Computed band gaps of crystals that contain gallium

The table holds calculated band gaps. It covers 10 crystals that contain gallium. The method is SCAN, and the program is VASP. The structures used here come from an earlier relaxation with PBEsol. Unlike the other columns, the mean atomic mass needs no calculation. It is fixed by the formula.

| crystal | structure | mean atomic mass (u) | band gap (eV) |
|---|---|---|---|
| AlGaB2N4 | R3m | 21.79 | 3.2 |
| ScAlGaN3 | I4mm | 30.61 | 1.2 |
| NbGaO4 | P2_1/c | 37.77 | 2.3 |
| InGaZnO4 | R3m | 44.85 | 1.6 |
| Zn2GaCuS4 | I-42m | 49.03 | 1.8 |
| LaGaO3 | R-3c | 51.33 | 4.4 |
| GaNi2 | P6_3/mmc | 62.37 | 0.0 |
| GaIn3Sb4 | P-43m | 112.65 | 0.0 |
| GaInBiAs | Pmm2 | 117.11 | 0.0 |
| GaInAgPt | F-43m | 121.87 | 0.0 |

Crystals with a larger band gap mostly have a lower mean atomic mass. LaGaO3 and ScAlGaN3 run against this tendency. The band gap of LaGaO3 is larger, at 4.4 eV against 1.2 eV. Yet its mean atomic mass is higher, at 51.33 u against 30.61 u. For the 3 crystals that contain oxygen, the band gap averages 2.8 eV. For all others it averages 0.9 eV.